### Crystals of the CsCl type compared by lattice parameter a, density and Fermi velocity

We ran MS2 calculations in VASP for 14 crystals of the CsCl type, and the table gives their lattice parameter a, density and Fermi velocity. Mean atomic masses are listed for reference. They follow from the formula alone.

\begin{tabular}{lrrrr}
\hline
crystal & a (Å) & mean atomic mass (u) & density (g/cm³) & mean Fermi velocity (×10⁵ m/s) \\
\hline
VMn & 2.8548 & 53 & 7.56 & 6.279 \\
AlRh & 2.9729 & 65 & 8.21 & 5.972 \\
IrSi & 2.9733 & 110 & 13.92 & 3.242 \\
AlRu & 2.9788 & 64 & 8.04 & 5.569 \\
AlIr & 2.9859 & 110 & 13.67 & 4.770 \\
WSi & 3.0254 & 106 & 12.71 & 4.696 \\
AlPt & 3.0559 & 111 & 12.92 & 10.160 \\
TiRu & 3.0667 & 74 & 8.58 & 6.636 \\
TaRu & 3.1437 & 141 & 15.07 & 3.182 \\
TaMo & 3.2033 & 138 & 13.99 & 7.961 \\
MnHg & 3.2859 & 128 & 11.96 & 7.216 \\
YZn & 3.5454 & 77 & 5.75 & 3.298 \\
LaZn & 3.7045 & 102 & 6.67 & 4.366 \\
CeMg & 3.7689 & 82 & 5.10 & 0.873 \\
\hline
\end{tabular}

The mean atomic mass and the density tend to rise together: a higher mean atomic mass usually comes with a higher density. Compare CeMg with AlRu. With 82 u, CeMg has a higher mean atomic mass than AlRu (64 u), and still its density of 5.10 g/cm³ is lower than that of AlRu, which is 8.04 g/cm³. Density is mean atomic mass over volume per atom, so the larger volume per atom of CeMg (26.77 Å³ against 13.22 Å³ for AlRu) makes it less dense than AlRu despite its heavier atoms. The highest density in the table belongs to TaRu, at 15.07 g/cm³. At the other end is CeMg, with 5.10 g/cm³.